**Formation energy, volume per atom and maximum atomic spin moment of crystals of four elements**

Table entries give the formation energy, volume per atom and maximum atomic spin moment for 9 crystals of four elements. These values come from PBE calculations carried out in VASP. Mean atomic masses are taken from the formula of each crystal.

```
crystal      structure  formation energy (eV/atom)  volume per atom (Å³)  mean atomic mass (u)  max. spin moment of an atom (μB)
Zr5Fe2B2C5        Cmmm                      −0.426                  12.0                 46.39                              0.00
SrNiAuSn2       P4/nmm                      −0.496                  23.0                116.14                              0.00
Cd3Ni2Ru2B2     P4/mmm                       0.036                  13.3                 75.38                              0.00
NaNiCuS2          P3m1                      −0.513                  16.9                 41.87                              0.61
BaCo2BiSb       P4/nmm                      −0.180                  22.8                117.19                              0.98
Lu5Co19B2C4     P6/mmm                      −0.240                  11.5                 68.81                              1.57
Lu3Mn2GePb2       Cmcm                      −0.253                  22.4                140.23                              3.16
LiLu4Mn3Sn4         Cm                      −0.348                  21.3                112.21                              3.41
Sr3FeWO7          I4mm                      −2.387                  13.9                 51.21                              3.48
```

There is no discernible relation between the maximum atomic spin moment and the formation energy in these data. Among the 3 entries that contain nickel, the mean maximum atomic spin moment is 0.20 μB. Among the other entries, it is 2.10 μB.